The table below lists the mean nearest-neighbour distance, formation energy and band gap of 8 crystals that contain sodium. All values were calculated with rev-vdW-DF2 in VASP.

| crystal | mean nearest-neighbour distance (Å) | formation energy (eV/atom) | band gap (eV) |
|---|---|---|---|
| Na2Ga2TeSe3 (P3m1) | 2.70 | −0.2027 | 0.000 |
| NaAl2As2 (R-3m) | 2.58 | −0.2774 | 0.000 |
| Na4NCl (P-6m2) | 2.57 | −0.3397 | 0.000 |
| NaAgSe (P4/nmm) | 2.82 | −0.5159 | 0.215 |
| NaSbS2 (R-3m) | 2.81 | −0.7794 | 0.994 |
| NaGaSeS (R3m) | 2.65 | −0.8179 | 0.393 |
| Na2TeO3 (Pma2) | 2.04 | −1.5741 | 2.453 |
| Na2ICl (Amm2) | 2.83 | −1.6432 | 2.987 |

The mean band gap is 0.203 eV for the 3 crystals that contain selenium and 1.287 eV for all others. Crystals with a higher formation energy mostly have a smaller band gap, though this is a tendency and not a strict rule. The trend does not hold for NaSbS2 and NaGaSeS. The formation energy is −0.7794 eV/atom for NaSbS2 and −0.8179 eV/atom for NaGaSeS, while the band gap is 0.994 eV and 0.393 eV respectively, so the band gap of NaSbS2 is larger.